I calculated the elastic constant C33, elastic constant C44 and volume per atom of 8 crystals of space group P4/mmm with PBEsol in the unnamed code and list the results in the table below.

| crystal | C33 (GPa) | C44 (GPa) | volume per atom (Å³) |
|---|---|---|---|
| SrCaF4 | 147 | 29.7 | 14.6 |
| NbAl | 221 | 111.3 | 16.4 |
| TiTaNbAl5 | 232 | 98.6 | 16.0 |
| Al2CoPt | 266 | 115.7 | 12.8 |
| SrCaTi2O6 | 358 | 102.6 | 11.6 |
| Ti2Ru3W | 389 | 114.2 | 14.2 |
| RbKNb2O6 | 407 | 98.7 | 12.9 |
| Hf3TiC4 | 541 | 171.2 | 11.7 |

In general, the volume per atom is smaller where the elastic constant C33 is higher, although the trend is not strict. Compare Ti2Ru3W and Al2CoPt. The elastic constant C33 of Ti2Ru3W is higher (389 GPa against 266 GPa), but its volume per atom is larger (14.2 Å³ against 12.8 Å³), contrary to the tendency. The tendency fails as well for RbKNb2O6 against SrCaTi2O6: the elastic constant C33 is higher for RbKNb2O6 (407 GPa vs. 358 GPa), but the volume per atom of RbKNb2O6 is larger (12.9 Å³ vs. 11.6 Å³). Among the crystals, 3 contain niobium. Their mean volume per atom is 15.1 Å³, compared with 13.0 Å³ for the others. At the upper end of the volume per atom values lies NbAl with 16.4 Å³. At the lower end lies SrCaTi2O6 with 11.6 Å³.